Volume per atom and maximum atomic spin moment of crystals of three elements

We used VASP with PBE+U to calculate the volume per atom and maximum atomic spin moment of 14 crystals of three elements. The table shows the values. The mean atomic mass needs no calculation. It follows from the formula.

| crystal | structure | volume per atom (Å³) | mean atomic mass (u) | max. spin moment of an atom (μB) |
|---|---|---|---|---|
| GdMn4In8 | I4/mmm | 20.87 | 99.7 | 7.0 |
| EuZn8Cd3 | I4_1/amd | 18.68 | 84.4 | 6.7 |
| EuPd2Ge | Pnma | 20.07 | 109.4 | 6.7 |
| EuMn2Zn10 | Cmcm | 16.48 | 70.4 | 6.7 |
| EuRh9Ge4 | I4/mcm | 16.18 | 97.8 | 6.7 |
| Lu2MnO4 | P4/ncc | 13.10 | 67.0 | 4.5 |
| FeCoF5 | P2_1/c | 13.67 | 30.0 | 4.4 |
| V3Fe3O8 | C2/m | 11.42 | 32.0 | 4.3 |
| Mn3IrF12 | Im-3m | 16.00 | 36.6 | 4.3 |
| Mn6WO12 | R-3 | 10.90 | 37.1 | 4.0 |
| MgCoO2 | P2_1/m | 9.72 | 28.8 | 2.7 |
| V3AgO6 | P2 | 14.82 | 35.7 | 1.9 |
| NiPt3O4 | R-3 | 11.82 | 88.5 | 1.8 |
| YNiO3 | Pnma | 10.95 | 39.1 | 1.4 |

The volume per atom tends to be larger in crystals whose maximum atomic spin moment is larger. For V3Fe3O8 and V3AgO6 the order is not as expected. V3Fe3O8 has a larger maximum atomic spin moment (4.3 μB against 1.9 μB) and a smaller volume per atom (11.42 Å³ against 14.82 Å³). The largest maximum atomic spin moment in the table is that of GdMn4In8, 7.0 μB. The smallest is that of YNiO3, 1.4 μB. The 7 crystals that contain oxygen have a mean maximum atomic spin moment of 2.9 μB. The others have a mean of 6.1 μB.